# Calculated lattice parameter a and Fermi velocity for crystals with the zinc-blende structure

We calculated the lattice parameter a and Fermi velocity of 10 crystals with the zinc-blende structure with PBEsol. The runs were done in VASP 6.6.1. The table below collects the results. The mean atomic mass column requires no calculation. The formula alone determines it.

| crystal | a (Å) | mean atomic mass (u) | mean Fermi velocity (×10⁵ m/s) |
|---|---|---|---|
| CoSi | 5.0265 | 43.51 | 5.80 |
| FeAs | 5.1738 | 65.38 | 3.42 |
| YO | 5.2206 | 52.45 | 3.95 |
| MoP | 5.3610 | 63.46 | 2.65 |
| CrSe | 5.7188 | 65.48 | 4.40 |
| AgSe | 5.8415 | 93.42 | 5.25 |
| LuSe | 6.1628 | 126.97 | 6.00 |
| NaS | 6.2491 | 27.52 | 1.22 |
| KC | 6.4291 | 25.55 | 0.85 |
| BiSb | 7.0342 | 165.37 | 5.49 |

The lattice parameter a reaches its maximum of 7.0342 Å for BiSb. Its minimum, 5.0265 Å, belongs to CoSi. We find no clear trend between the lattice parameter a and the mean atomic mass.